Using UPET at the PET-OMat-S level, we have calculated the shear modulus and formation energy of 11 crystals that contain niobium, and the table below sets them side by side.

| crystal | shear modulus (GPa) | formation energy (eV/atom) |
|---|---|---|
| Ti5Nb2N7 (C2/m) | 140.65 | −1.539 |
| TiNb3N4 (Imm2) | 201.87 | −1.252 |
| Ti3Nb2WN6 (Cmmm) | 99.51 | −1.154 |
| TaNb2P3 (Imm2) | 110.01 | −0.964 |
| NbP (NiAs type) | 103.36 | −0.904 |
| Ta4Nb3MoC6 (Pm) | 118.71 | −0.530 |
| Ti2TaNbSi4 (Pmmm) | 56.74 | −0.391 |
| NbVWSi6 (I4mm) | 127.56 | −0.387 |
| Ta2Nb2V2C5N (Pm) | 104.01 | −0.206 |
| NbSi2 (P6/mmm) | 35.15 | −0.060 |
| KNbH3 (cubic perovskite) | 38.30 | 0.139 |

Of the crystals in the table, KNbH3 has the highest formation energy, 0.139 eV/atom, and Ti5Nb2N7 the lowest, −1.539 eV/atom. In most cases, a crystal with a higher formation energy has a lower shear modulus, though this should be read as a tendency rather than a strict rule. The tendency does not hold for NbVWSi6 and Ti3Nb2WN6. With a higher formation energy (−0.387 eV/atom against −1.154 eV/atom), NbVWSi6 still has a higher shear modulus (127.56 GPa against 99.51 GPa). For the 4 crystals that contain titanium, the mean formation energy is −1.084 eV/atom, and for all the others it is −0.416 eV/atom. Compare Ti2TaNbSi4 with NbVWSi6: their formation energy is almost the same, −0.391 eV/atom against −0.387 eV/atom, while their shear modulus stands well apart, 56.74 GPa against 127.56 GPa.